Listed below are 12 tellurium-doped crystals that contain sulfur with their distance to the site's neighbours and gap between filled and empty levels. All values were computed with PBE using GPAW 26.7.0.

```
crystal	crystal structure	defect	mean distance to neighbours (Å)	gap between filled and empty levels (eV)
NaLi2PS4	I-4	Te-doped, cell of 32 atoms	2.4562	1.8
SiGeSe2S2	C2	Te-doped, cell of 36 atoms	2.5457	1.5
GaS	–	Te-doped, sheet, cell of 36 atoms	2.6454	2.2
Zn2Cd2HgS5	R3m	Te-doped, cell of 30 atoms	2.7015	0.7
Ge2SeS3	–	Te-doped, sheet, cell of 36 atoms	2.7568	0.1
GaInSeS	–	Te-doped, sheet, cell of 36 atoms	2.7998	1.2
In2SeS	–	Te-doped, sheet, cell of 36 atoms	2.8264	1.5
Sn2SeS3	Ima2	Te-doped, cell of 24 atoms	2.8975	0.4
ZrSeS	Imma	Te-doped, cell of 24 atoms	2.9160	0.0
Hf2SnSe3S3	–	Te-doped, sheet, cell of 27 atoms	2.9189	0.3
Hf2Si2SeS	P4mm	Te-doped, cell of 24 atoms	2.9419	0.0
Pb2SeS	R-3m	Te-doped, cell of 28 atoms	3.2000	0.4
```

Of all entries, Te-doped Pb2SeS has the largest distance to the site's neighbours, at 3.2000 Å. Te-doped NaLi2PS4 has the smallest, at 2.4562 Å. A larger gap between filled and empty levels generally goes with a smaller distance to the site's neighbours. An exception is Te-doped Pb2SeS. With a larger gap between filled and empty levels than Te-doped ZrSeS (0.4 eV and 0.0 eV), it has the larger distance to the site's neighbours (3.2000 Å and 2.9160 Å). A further exception is Te-doped In2SeS, which has a larger gap between filled and empty levels than Te-doped Zn2Cd2HgS5 (1.5 eV against 0.7 eV), yet its distance to the site's neighbours is larger: 2.8264 Å against 2.7015 Å.